## Computed density and volume per atom across crystals that contain phosphorus

We report the density and volume per atom of 10 crystals that contain phosphorus. The values were obtained from PBE calculations in VASP. The mean atomic mass follows from the formula alone and does not come from the calculations.

| crystal | structure | density (g/cm³) | mean atomic mass (u) | volume per atom (Å³) |
|---|---|---|---|---|
| Ta3P2C | R32 | 11.7 | 102.80 | 14.583 |
| TbP | rock salt | 6.8 | 94.95 | 23.105 |
| CsBiP2Se6 | P2_1 | 4.5 | 87.77 | 32.179 |
| GaMo6P | Pm-3 | 9.4 | 84.55 | 14.860 |
| Ga6In2SbAsP6 | Cm | 4.5 | 64.41 | 23.627 |
| CaFe2AsP | I4mm | 5.5 | 51.53 | 15.541 |
| NiCuP | P-62m | 7.2 | 51.07 | 11.854 |
| Al3Ga2As2P3 | Imm2 | 3.5 | 46.32 | 21.905 |
| RuP4 | P-1 | 4.7 | 44.99 | 15.751 |
| Li6LaYP4 | P2/m | 3.2 | 32.78 | 16.926 |

CsBiP2Se6 shows the largest volume per atom, 32.179 Å³. At the other end, NiCuP has the smallest volume per atom, 11.854 Å³. Crystals with a higher density tend to have a smaller volume per atom. A departure from this pattern appears for CsBiP2Se6 and Li6LaYP4. The density is higher for CsBiP2Se6 (4.5 g/cm³) than for Li6LaYP4 (3.2 g/cm³), yet the volume per atom is larger for CsBiP2Se6 (32.179 Å³) than for Li6LaYP4 (16.926 Å³). CsBiP2Se6 is denser than Li6LaYP4 despite a larger volume per atom. Its mean atomic mass is 87.77 u, whereas that of Li6LaYP4 is 32.78 u. Density is the ratio of mean atomic mass to volume per atom. The greater mass of CsBiP2Se6 therefore explains its higher density. Another counterexample is TbP. Although its density (6.8 g/cm³) is higher than that of RuP4 (4.7 g/cm³), its volume per atom (23.105 Å³) is larger than that of RuP4 (15.751 Å³). The higher density of TbP relative to RuP4 arises despite its larger volume per atom. It follows from the heavier atoms of TbP. Their mean mass is 94.95 u, compared with 44.99 u for RuP4. As density equals mean atomic mass over volume per atom, this explains the result.